Listed below are the net spin moments per atom of 9 crystals of space group P4_2/mnm. The numbers come from calculations with PBEsol as the method and VASP 6.6.1 as the code. No calculation enters the mean atomic mass, which follows from the composition given by each formula.

```json
[
  {"crystal": "Mn2TeO6", "mean atomic mass (u)": 37.05, "net moment per atom (μB)": 0.667},
  {"crystal": "Ta2FeO6", "mean atomic mass (u)": 57.08, "net moment per atom (μB)": 0.444},
  {"crystal": "Fe2SeO6", "mean atomic mass (u)": 31.85, "net moment per atom (μB)": 0.350},
  {"crystal": "CuF2", "mean atomic mass (u)": 33.85, "net moment per atom (μB)": 0.333},
  {"crystal": "CoP2O6", "mean atomic mass (u)": 24.10, "net moment per atom (μB)": 0.333},
  {"crystal": "Ta2CoO6", "mean atomic mass (u)": 57.43, "net moment per atom (μB)": 0.333},
  {"crystal": "Ta2NiO6", "mean atomic mass (u)": 57.40, "net moment per atom (μB)": 0.222},
  {"crystal": "V2MoO6", "mean atomic mass (u)": 32.65, "net moment per atom (μB)": 0.044},
  {"crystal": "CoF2", "mean atomic mass (u)": 32.31, "net moment per atom (μB)": 0.000}
]
```

Sorting by net spin moment per atom does not put the mean atomic mass values into any recognisable order. The net spin moment per atom spans from 0.000 μB for CoF2 to 0.667 μB for Mn2TeO6.